Crystals that contain bromine compared by minimum direct gaps

Given: the minimum direct gaps of 9 crystals that contain bromine, as calculated with PBE in VASP. The geometries come from an earlier relaxation with another method, LDA. The mean atomic mass follows directly from the formula and is not a calculated value.

| crystal | structure | minimum direct gap (eV) | mean atomic mass (u) |
|---|---|---|---|
| Cs2Ge2Br3Cl3 | Cm | 0.3 | 76 |
| Cs2TiIBrCl4 | I4mm | 1.2 | 74 |
| Cs2CdPbBr6 | Pmm2 | 1.9 | 106 |
| Cs2ZnPbBr6 | Pmm2 | 2.0 | 102 |
| Cs2Tl2Br3F3 | R3m | 2.1 | 97 |
| Cs2Al2Br3F3 | R3m | 2.8 | 62 |
| Cs2In2Br3F3 | R3m | 2.9 | 79 |
| Cs2Ga2Br3F3 | R3m | 2.9 | 70 |
| Ba2Br2O | Ibam | 3.3 | 90 |

Ba2Br2O has the largest minimum direct gap in the table, 3.3 eV. Cs2Ge2Br3Cl3 has the smallest minimum direct gap, 0.3 eV. The minimum direct gap gives no clear guide to the mean atomic mass here. For the 4 crystals that contain fluorine, the mean minimum direct gap is 2.7 eV. For the rest it is 1.7 eV. Across Cs2Al2Br3F3 2.8 eV, Cs2Ga2Br3F3 2.9 eV, Cs2In2Br3F3 2.9 eV, Cs2Tl2Br3F3 2.1 eV, where one element moves down its group, the minimum direct gap shows no steady trend.